A comparison of Young's modulus and mean nearest-neighbour distance across crystals of space group P3m1

Listed below are 10 crystals of space group P3m1, each with its Young's modulus and mean nearest-neighbour distance, all calculated with PET-OMAD-S as implemented in UPET 0.3.1.

| crystal | Young's modulus (GPa) | mean nearest-neighbour distance (Å) |
|---|---|---|
| CaCd2BiAs | 46.31 | 2.86 |
| HgCdTe2 | 31.93 | 2.82 |
| ZnCd3Te4 | 41.00 | 2.75 |
| MgZn2CdTe4 | 43.57 | 2.68 |
| Ru2SiGe | 257.56 | 2.53 |
| LuAlP2 | 43.25 | 2.43 |
| Mg3Zn3TeS5 | 55.24 | 2.38 |
| Ga5InP6 | 102.02 | 2.37 |
| TaV5CN5 | 383.07 | 2.04 |
| AlGa3PN3 | 179.41 | 1.98 |

The mean nearest-neighbour distance is largest for CaCd2BiAs, at 2.86 Å, and smallest for AlGa3PN3, at 1.98 Å. A larger mean nearest-neighbour distance is, for the most part, accompanied by a lower Young's modulus. CaCd2BiAs departs from this trend. Its mean nearest-neighbour distance is larger than that of ZnCd3Te4 (2.86 Å against 2.75 Å), yet its Young's modulus is higher (46.31 GPa against 41.00 GPa). A similar exception is presented by Ru2SiGe and Mg3Zn3TeS5. Of the two, Ru2SiGe has the larger mean nearest-neighbour distance (2.53 Å and 2.38 Å, respectively), while its Young's modulus of 257.56 GPa is nonetheless higher than the value of 55.24 GPa obtained for Mg3Zn3TeS5. Whether all of these crystals can actually be made is not something calculations of this kind reveal, and several exist only on paper.